## Maximum atomic spin moment and band gap for a set of crystals that contain chromium

For 10 crystals that contain chromium, the maximum atomic spin moment and band gap were calculated with optB86b-vdW, using VASP 6.6.1, and the results are collected in the following table. The calculations were performed on structures previously relaxed with PBE.

```
crystal,structure,max. spin moment of an atom (μB),band gap (eV)
Cr2Se3,R-3,3.042,0.0
CrGa2Fe,P4/mmm,2.926,0.0
KCrO2,C2/m,2.777,1.5
CuCrO2,C2/m,2.760,1.3
NaCrO2,C2/m,2.749,1.6
CrAgO2,C2/m,2.730,0.8
LiCrO2,C2/m,2.685,1.3
Nb4CrCN4,R3m,2.336,0.0
CrAlFeSb,P2_1,2.178,0.0
CsCr2O6,Fd-3m,0.539,0.0
```

The largest maximum atomic spin moment in the table is found for Cr2Se3, at 3.042 μB, and the smallest maximum atomic spin moment for CsCr2O6, at 0.539 μB. For the crystals listed here, the band gap cannot be predicted from the maximum atomic spin moment in any clear way.